Change in volume per atom and distance to the site's neighbours of point defects in crystals that contain scandium

Below are 14 point defects in crystals that contain scandium. The change in volume per atom and distance to the site's neighbours in the table come from MACE-MPA-0 calculations run in MACE.

\begin{tabular}{lrrrr}
\hline
crystal & crystal structure & defect & change in volume (\%) & mean distance to neighbours (Å) \\
\hline
ScN & I4/mmm & 12.5\% Ge, −3\% biaxial strain in the (001) plane & 4.94 & 2.3778 \\
ScGa2InO6 & R3 & 25\% Sn & 3.92 & 2.1287 \\
MgSc2S4 & spinel & Y-doped, cell of 28 atoms & 1.62 & 2.7192 \\
BaSc2Se4O12 & P-1 & Ga-doped, cell of 38 atoms & 1.53 & 1.7857 \\
ScGaInN3 & P3m1 & 8.33\% O & 0.77 & 2.2846 \\
LaScTa2O8 & Cm & N-doped, cell of 24 atoms & 0.69 & 1.9556 \\
Sc2O3 & P-3m1 & 11.1\% N & 0.56 & 2.3826 \\
ScTaPb2O6 & Amm2 & In-doped, cell of 40 atoms & -0.13 & 2.2823 \\
YScAl2N4 & P2/m & Mg-doped, cell of 32 atoms & -0.18 & 2.2878 \\
Sc2AlInO6 & R3 & Mg-doped, cell of 40 atoms & -0.23 & 2.1619 \\
Sc5Ge3 & P6\_3/mcm & Hf-doped, cell of 32 atoms & -0.47 & 2.8661 \\
ScB2 & P6/mmm & Mg-doped, cell of 24 atoms & -0.96 & 2.5211 \\
ScAlO3 & Cm & 25\% Ti & -2.16 & 1.8378 \\
NaScI2N2 & P4/mbm & 25\% S & -5.04 & 2.6065 \\
\hline
\end{tabular}

ScN with 12.5% Ge has the largest change in volume per atom in the table at 4.94 %, and NaScI2N2 with 25% S the smallest change in volume per atom at -5.04 %. For this set, knowing the distance to the site's neighbours tells you little about the change in volume per atom.